# Crystals of space group P6_3/mmc and their calculated volume per atom and minimum direct gap

The following table holds 10 crystals of space group P6_3/mmc. For each of them the volume per atom and minimum direct gap were calculated with AM05, and the program used was SIESTA.

```json
[
  {"crystal": "LaN", "volume per atom (Å³)": 21.302, "minimum direct gap (eV)": 0.282},
  {"crystal": "InCuO2", "volume per atom (Å³)": 13.916, "minimum direct gap (eV)": 0.600},
  {"crystal": "ScN", "volume per atom (Å³)": 13.236, "minimum direct gap (eV)": 1.054},
  {"crystal": "MoN2", "volume per atom (Å³)": 9.337, "minimum direct gap (eV)": 1.339},
  {"crystal": "NaBeAs", "volume per atom (Å³)": 18.371, "minimum direct gap (eV)": 1.638},
  {"crystal": "ScAuO2", "volume per atom (Å³)": 13.617, "minimum direct gap (eV)": 2.126},
  {"crystal": "CuScO2", "volume per atom (Å³)": 12.650, "minimum direct gap (eV)": 2.452},
  {"crystal": "AlCuO2", "volume per atom (Å³)": 10.005, "minimum direct gap (eV)": 2.630},
  {"crystal": "AlN", "volume per atom (Å³)": 9.832, "minimum direct gap (eV)": 3.593},
  {"crystal": "C", "volume per atom (Å³)": 5.717, "minimum direct gap (eV)": 4.942}
]
```

As a rule of thumb, a larger minimum direct gap goes with a smaller volume per atom in this table, with some exceptions. One exception: CuScO2 has a larger minimum direct gap than MoN2 (2.452 eV against 1.339 eV), while its volume per atom is larger (12.650 Å³ against 9.337 Å³). NaBeAs and ScN also go against the tendency. Although NaBeAs has the larger minimum direct gap (1.638 eV compared with 1.054 eV), its volume per atom (18.371 Å³) is larger than that of ScN (13.236 Å³). The volume per atom is largest for LaN, at 21.302 Å³, and smallest for C, at 5.717 Å³.